# Table of crystals that contain hafnium with elastic constant C12 and density

The table lists elastic constant C12 and density for 13 crystals that contain hafnium. We compute all values with PBEsol in the unnamed plane-wave code.

\begin{tabular}{lrrr}
\hline
crystal & structure & C12 (GPa) & density (g/cm³) \\
\hline
HfW2C3 & P-3m1 & 175 & 14.93 \\
Hf3VN4 & Pm-3m & 97 & 12.24 \\
HfCrN2 & P-6m2 & 135 & 10.82 \\
Hf2TiC3 & P-3m1 & 125 & 10.64 \\
Zr2Hf2O & P4/mmm & 110 & 10.28 \\
HfRhP & half-Heusler & 153 & 10.11 \\
HfNbVN3 & I4mm & 280 & 9.74 \\
ZrHfV2N4 & P4/mmm & 220 & 8.63 \\
MgHfO3 & R3c & 123 & 7.35 \\
HfMo2SiC4 & P3m1 & 196 & 7.29 \\
HfZnCu2Se4 & I-4 & 62 & 6.38 \\
HfZn3Al3 & R-3m & 48 & 6.12 \\
Mg2HfTiO6 & P4/mmm & 172 & 5.08 \\
\hline
\end{tabular}

In this table the density and the elastic constant C12 show no clear relation. The density spans from 5.08 g/cm³ for Mg2HfTiO6 to 14.93 g/cm³ for HfW2C3.